Here I have collected change in volume per atom and maximum gap near the Fermi level for 9 point defects in crystals that contain nitrogen. All values were calculated with r2SCAN, using the unnamed plane-wave code.

```
crystal    crystal structure                      defect  change in volume (%)  max. gap near the Fermi level (eV)
Th2BrN2Cl             P2_1/m   S-doped, cell of 24 atoms                −1.597                                 2.5
Al3InN4                 P3m1  Si-doped, cell of 32 atoms                −0.544                                 1.5
Ta3NbN4O4                 Cm  Mo-doped, cell of 48 atoms                −0.202                                 1.3
Sc4In3N7                C2/m  Cd-doped, cell of 28 atoms                 0.441                                 1.7
Sc3In2N5                C2/m                      25% Cd                 0.491                                 2.0
GeN2                    Pa-3                     3.12% F                 1.007                                 2.5
Mg3BN3              P6_3/mmc                    16.7% Ge                 2.087                                 0.6
Mg2PN3                Cmc2_1  Sn-doped, cell of 72 atoms                 2.412                                 3.9
PtN2                    Pa-3  Te-doped, cell of 24 atoms                 4.887                                 0.6
```

The change in volume per atom is largest for Te-doped PtN2, with 4.887 %, and smallest for S-doped Th2BrN2Cl, with −1.597 %. In this table I see no clear relation between change in volume per atom and maximum gap near the Fermi level.